### Shear modulus, volume per atom and maximum zone-centre phonon frequency without LO shift for a set of crystals of four elements

In this table, 11 crystals of four elements appear with their shear modulus, volume per atom and maximum zone-centre phonon frequency without LO shift. None of the numbers were measured. All were calculated with PET-OMAD-S in UPET 0.3.1.

| crystal | shear modulus (GPa) | volume per atom (Å³) | max. phonon at Γ, no LO shift (cm⁻¹) |
|---|---|---|---|
| RbGaSbH (P3m1) | 16 | 25.67 | 1548.5 |
| AlIn4Sb4As (R3m) | 23 | 32.16 | 309.0 |
| Al3Ga3Sb5P (P3m1) | 27 | 27.37 | 409.8 |
| Ba2ZrTiO6 (Fm-3m) | 99 | 13.53 | 764.3 |
| TaNbAsP (Cm) | 92 | 16.33 | 394.9 |
| GaBiSbP (Pmm2) | 14 | 26.97 | 295.2 |
| InCuAu2Bi (P3m1) | 10 | 20.43 | 156.4 |
| AlBSbP (R3m) | 52 | 19.20 | 669.4 |
| TaNb2CN2 (Immm) | 153 | 10.73 | 704.2 |
| In2BSb2P (I-4m2) | 27 | 25.39 | 481.5 |
| LiZnPtSn (F-43m) | 24 | 15.54 | 333.1 |

Of all entries, TaNb2CN2 has the highest shear modulus (153 GPa) and InCuAu2Bi the lowest (10 GPa). A larger volume per atom usually comes with a lower shear modulus in this table, with some exceptions. Against this tendency, Al3Ga3Sb5P has a larger volume per atom than InCuAu2Bi (27.37 Å³ against 20.43 Å³) but a higher shear modulus (27 GPa against 10 GPa).